For 16 crystals of space group Pmc2_1, the net spin moments per atom are given in the following table. The values were obtained from calculations with PBE in VASP. Unlike the other values, the mean atomic mass is not a calculated result. It is taken from the formula.

<table>
<tr><th>crystal</th><th>mean atomic mass (u)</th><th>net moment per atom (μB)</th></tr>
<tr><td>CrPt2Si3</td><td>87.7</td><td>0.00</td></tr>
<tr><td>CaCoHg</td><td>99.9</td><td>0.00</td></tr>
<tr><td>Y6CoNi</td><td>81.4</td><td>0.00</td></tr>
<tr><td>V2Ni2Pb</td><td>85.3</td><td>0.00</td></tr>
<tr><td>Mn4HgPt</td><td>102.6</td><td>0.00</td></tr>
<tr><td>VAuPtSi3</td><td>87.9</td><td>0.00</td></tr>
<tr><td>VPt2Si3</td><td>87.6</td><td>0.00</td></tr>
<tr><td>Y6FeNi</td><td>81.0</td><td>0.01</td></tr>
<tr><td>MnRuP2</td><td>54.5</td><td>0.07</td></tr>
<tr><td>Co2MoSi3</td><td>49.7</td><td>0.12</td></tr>
<tr><td>HfVO4</td><td>48.9</td><td>0.17</td></tr>
<tr><td>VWSi2</td><td>72.7</td><td>0.18</td></tr>
<tr><td>ZnCuO2</td><td>40.2</td><td>0.24</td></tr>
<tr><td>VNiPt2Si2</td><td>92.7</td><td>0.30</td></tr>
<tr><td>FeCo2WP2</td><td>69.9</td><td>0.45</td></tr>
<tr><td>Al2FeCo</td><td>42.2</td><td>0.57</td></tr>
</table>

The table can be split into the 3 crystals that contain iron and the rest. The mean net spin moment per atom is 0.34 μB for the first group and 0.08 μB for the second. A larger net spin moment per atom mostly goes with a lower mean atomic mass in this table, but not in every case. An exception to this tendency is formed by VNiPt2Si2 and Y6FeNi. The net spin moment per atom of VNiPt2Si2 is larger (0.30 μB against 0.01 μB), yet its mean atomic mass (92.7 u) is higher than that of Y6FeNi (81.0 u). A second case of this kind is given by FeCo2WP2 and HfVO4. The net spin moment per atom is 0.45 μB for FeCo2WP2 and 0.17 μB for HfVO4, so it is larger for FeCo2WP2. The mean atomic mass, however, is 69.9 u for FeCo2WP2 and 48.9 u for HfVO4, which means that it is higher for FeCo2WP2.